UPET calculations with PET-MAD-S 1.6 give the lattice parameter a and lattice parameter b of the 7 crystals of space group Pnma that contain platinum listed here.

| crystal | a (Å) | b (Å) |
|---|---|---|
| PtGe | 5.80 | 3.7296 |
| Sc2Pt | 6.58 | 4.5205 |
| TiPtSi | 6.35 | 3.8257 |
| HfPtSi | 6.56 | 3.8962 |
| PtSi | 5.72 | 3.5615 |
| YPt | 7.09 | 4.4596 |
| ZrPtSi | 6.61 | 3.9293 |

Among these crystals, YPt shows the largest lattice parameter a and PtSi the smallest, with 7.09 Å and 5.72 Å. Crystals with a larger lattice parameter b mostly have a larger lattice parameter a as well. An exception is Sc2Pt: its lattice parameter b is larger than that of YPt (4.5205 Å against 4.4596 Å), yet its lattice parameter a is smaller (6.58 Å against 7.09 Å). Replacing one element by its heavier group neighbours changes the lattice parameter a without a consistent direction: TiPtSi 6.35 Å, ZrPtSi 6.61 Å, HfPtSi 6.56 Å.